Calculations with SevenNet-0, performed in SevenNet, provide the lattice parameter a and transverse speed of sound of the 10 crystals with the half-Heusler structure gathered in the following table.

```
crystal	a (Å)	transverse speed of sound (km/s)
CaMgGe	6.7967	2.74
HfCoSi	5.7745	2.49
ZrCoAs	5.8705	2.25
KInRh	6.8278	1.83
KInIr	6.8234	1.73
KInPt	6.9445	1.66
NiPtSi	5.5492	1.59
MgCuBi	6.4574	1.48
KInPd	6.9521	1.44
AlInAu	6.3914	1.03
```

For these crystals, the transverse speed of sound and the lattice parameter a appear to vary independently of one another. At one end of the range stands CaMgGe, with a transverse speed of sound of 2.74 km/s, and at the other AlInAu, with 1.03 km/s.